Unnamed-code calculations with HSE06 gave the elastic constant C44, elastic constant C11 and density of the 17 crystals of space group R-3m set out in the table. No calculation was needed for the mean atomic mass, which is fixed by the formula.

```
crystal	mean atomic mass (u)	C44 (GPa)	C11 (GPa)	density (g/cm³)
Ti2Co3Ir3	106.15	139.22	538	13.773
Hf2AlN	99.49	96.45	317	10.506
Ta2Al3Co	83.63	125.75	318	9.590
HfZn3Ga3	83.40	37.13	177	7.599
LuSiO	73.02	77.86	226	7.415
Ti3Co4Pt	71.80	72.03	367	9.566
LaAgO2	69.69	10.16	154	5.957
AlGaAu2O4	69.33	33.71	290	9.945
MgHgO2	64.22	5.05	147	7.941
Y2C	63.27	18.65	163	4.556
YCuO2	46.11	16.28	194	4.995
AlGaCu2O4	35.97	32.01	281	5.705
CuScO2	35.12	20.90	228	4.563
Ti3N2	34.32	135.44	472	5.203
SrNiF6	32.54	28.53	69	4.361
Sc4GaN5	31.96	122.16	444	4.869
MgZn3C4N8	23.78	11.28	150	3.657
```

Elastic constant C11 and elastic constant C44 broadly go together here: a higher elastic constant C11 usually comes with a higher elastic constant C44. Compare LaAgO2 and SrNiF6. Although LaAgO2 has the higher elastic constant C11 (154 GPa, with 69 GPa for SrNiF6), its elastic constant C44 is lower, at 10.16 GPa against 28.53 GPa. The 3 crystals that contain titanium have a mean elastic constant C44 of 115.56 GPa, against 45.42 GPa for the others.